Density of states near the Fermi level, net spin moment per atom and degree of spin polarisation near the Fermi level calculated for crystals that contain oxygen

Listed below are 10 crystals that contain oxygen together with their density of states near the Fermi level, net spin moment per atom and degree of spin polarisation near the Fermi level. Each value comes from a calculation with vdW-DF-C09 in SIESTA.

```
crystal	structure	DOS within 0.2 eV of the Fermi level (states/eV per atom)	net moment per atom (μB)	degree of spin polarisation (%)
CaCo2O6	P-31m	0.56	0.44	87.1
CaRh2O6	P-31m	0.87	0.19	33.1
NbMoO5	Amm2	0.34	0.05	1.4
Ba2Fe2S2OF2	I4/mmm	0.47	0.85	52.6
FeNi2O3	P-3m1	1.03	1.13	36.8
Ca2Fe2S2OF2	I4/mmm	0.53	0.71	38.7
CaFeCO2	P4/mmm	0.38	0.31	8.3
BaFeCO2	P4/mmm	0.35	0.33	3.8
Ba2TaRuO6	Fm-3m	0.39	0.09	58.0
VWO4	P-6m2	0.35	0.08	51.4
```

In most cases, a higher density of states near the Fermi level goes together with a larger net spin moment per atom. One exception: CaRh2O6 has a higher density of states near the Fermi level than Ba2Fe2S2OF2 (0.87 states/eV per atom against 0.47 states/eV per atom), while the net spin moment per atom of CaRh2O6 is smaller (0.19 μB against 0.85 μB). The net spin moment per atom ranges from 0.05 μB for NbMoO5 to 1.13 μB for FeNi2O3.